This table covers 7 crystals of space group P-62m. For each crystal it gives elastic constant C13, Debye temperature and formation energy, as calculated with PET-MAD-S 1.6 in UPET.

```
crystal     C13 (GPa)  elastic Debye temperature (K)  formation energy (eV/atom)
Ga2InHg3C3         31                         247.04                       0.671
Ca3Ag3SbP2         36                         307.16                      −0.831
Sc6VTe2            42                         311.92                      −0.626
ScRuB              93                         534.94                      −0.648
TaAs              101                         214.58                       0.049
TaP               109                         292.05                      −0.330
TaN               116                         515.59                      −1.299
```

- The Debye temperature and the formation energy tend to move in opposite directions in this table.
- Compare Ga2InHg3C3 with TaAs. The Debye temperature of Ga2InHg3C3 is higher: 247.04 K against 214.58 K. The formation energy of Ga2InHg3C3 is higher: 0.671 eV/atom against 0.049 eV/atom.
- One element moves down its group in TaN −1.299 eV/atom, TaP −0.330 eV/atom, TaAs 0.049 eV/atom. The formation energy climbs at every step.